The calculations used PET-OMat-S as implemented in UPET 0.3.1. They were carried out for 9 cobalt-doped crystals that contain oxygen. The table gives the resulting change in volume per atom and distance to the site's neighbours.

```
crystal	crystal structure	defect	change in volume (%)	mean distance to neighbours (Å)
LiO	P6_3/mmc	Co-doped, cell of 72 atoms	0.099	2.107
MgAl2O4	Cmcm	Co-doped, cell of 70 atoms	0.132	1.968
LaAlO3	R-3c	Co-doped, cell of 40 atoms	0.176	1.944
LiBO2	I-42d	Co-doped, cell of 32 atoms	6.282	1.819
ZnO	wurtzite	Co-doped, cell of 48 atoms	-0.051	2.000
LiAlO2	P4_12_12	Co-doped, cell of 32 atoms	0.903	1.862
Li2InFeO4	I-4m2	Co-doped, cell of 32 atoms	-0.435	2.085
BaHfFe2O6	R3	Co-doped, cell of 30 atoms	-0.291	2.153
Mg2Al3GaO8	R-3m	Co-doped, cell of 28 atoms	0.019	1.962
```

The change in volume per atom ranges from -0.435 % for Co-doped Li2InFeO4 to 6.282 % for Co-doped LiBO2. In most pairs of crystals, the one with the larger distance to the site's neighbours has the smaller change in volume per atom. Compare Co-doped LiO with Co-doped ZnO. Co-doped LiO has the larger distance to the site's neighbours of the two, 2.107 Å against 2.000 Å. Its change in volume per atom is still larger, 0.099 % against -0.051 %. This pair is an exception.